The following table collects density, degree of spin polarisation near the Fermi level and maximum atomic spin moment for 9 crystals of space group R-3m. These are calculated values, obtained with PBEsol using the unnamed plane-wave code. We should keep in mind that the mean atomic mass is taken from the formula. It is not a calculated result.

```
crystal    mean atomic mass (u)  density (g/cm³)  degree of spin polarisation (%)  max. spin moment of an atom (μB)
MnCo2Ni2                  58.04            9.435                               25                              0.85
FeCo2Au4                 137.37           15.543                               72                              2.85
NiCuO2                    38.56            6.322                               81                              0.77
CoRh                      80.92           11.038                               13                              1.72
Ni6Pt                     78.18           11.468                               78                              0.71
AlCo                      42.96            5.971                               27                              0.65
Co3Ru4                    83.01           11.354                                3                              0.92
Co3Ag3Sn2                 92.23            9.996                               64                              1.52
Ni3Pd4                    85.97           10.987                               68                              0.91
```

The maximum atomic spin moment ranges from 0.65 μB for AlCo to 2.85 μB for FeCo2Au4. Crystals with a higher mean atomic mass tend to have a larger maximum atomic spin moment as well.

An exception is Ni3Pd4. Its mean atomic mass (85.97 u) is higher than that of CoRh (80.92 u), while its maximum atomic spin moment (0.91 μB) is smaller than that of CoRh (1.72 μB). Among the crystals, 4 contain nickel. Their mean maximum atomic spin moment is 0.81 μB, against 1.53 μB for the other crystals.